### The band gaps of crystals of space group R3m from calculation

The following table reports calculated values of the band gaps for 15 crystals of space group R3m, obtained at the LAK level in VASP 6.6.1. The crystal structures used here had previously been relaxed with PBEsol. Mean atomic masses are included for reference and follow from the formulas rather than from any calculation.

\begin{tabular}{lrr}
\hline
crystal & band gap (eV) & mean atomic mass (u) \\
\hline
LiBiTe2 & 0.8 & 117.78 \\
InBP2 & 0.4 & 46.89 \\
Si3Sn & 0.6 & 50.74 \\
Li4ZnRh2Pb & 0.0 & 63.27 \\
TiVCN & 0.0 & 31.21 \\
MgGaInO4 & 3.0 & 38.98 \\
Cr3Fe2O8 & 0.0 & 30.44 \\
Al2CuAg2 & 0.0 & 66.65 \\
Si5GeC2 & 0.0 & 29.63 \\
GaIn3AsP3 & 0.9 & 72.75 \\
ZnRuAs2 & 0.0 & 79.07 \\
AlBAs2 & 1.0 & 46.91 \\
Al2Ga2Sb3P & 0.0 & 73.71 \\
Mg2AsCl & 0.5 & 39.75 \\
AlIn4Sb3As2 & 0.2 & 100.14 \\
\hline
\end{tabular}

Although the mean atomic masses of MgGaInO4 (38.98 u) and Mg2AsCl (39.75 u) are almost equal, their band gaps differ markedly, at 3.0 eV and 0.5 eV. No consistent connection between the mean atomic mass and the band gap emerges from these data. The 3 crystals that contain gallium have a mean band gap of 1.3 eV, compared with 0.3 eV for the remainder.